# Worked example: the density, maximum zone-centre phonon frequency without LO shift and elastic constant C33 of crystals that contain molybdenum

Here we look at 7 crystals that contain molybdenum. Their density, maximum zone-centre phonon frequency without LO shift and elastic constant C33, as listed below, are results of calculations with PET-OMat-S, performed in UPET.

| crystal | structure | density (g/cm³) | max. phonon at Γ, no LO shift (cm⁻¹) | C33 (GPa) |
|---|---|---|---|---|
| TiMn2MoO6 | R3 | 4.9 | 606.89 | 191 |
| Ti2TaAl12Mo | P4/mmm | 4.6 | 359.76 | 236 |
| Ta3MoO6 | R3 | 10.5 | 591.81 | 331 |
| Zr2Rh3Mo | R-3m | 9.5 | 304.31 | 334 |
| TiTa2Co8Mo | P3m1 | 10.9 | 367.87 | 336 |
| Ta2VMo3 | P4/mmm | 12.0 | 286.59 | 338 |
| TaAlW5Mo | R3m | 15.7 | 304.21 | 413 |

Broadly speaking, the elastic constant C33 increases with the density in this set, so that a higher density generally means a higher elastic constant C33. Not every crystal fits this picture. For TiMn2MoO6 the density is 4.9 g/cm³, which is higher than the 4.6 g/cm³ of Ti2TaAl12Mo, but for Ti2TaAl12Mo the elastic constant C33 is 236 GPa, and that of TiMn2MoO6, 191 GPa, is lower. Of the crystals in the table, 3 contain titanium. Their mean elastic constant C33 is 254 GPa, whereas the remaining crystals have a mean of 354 GPa.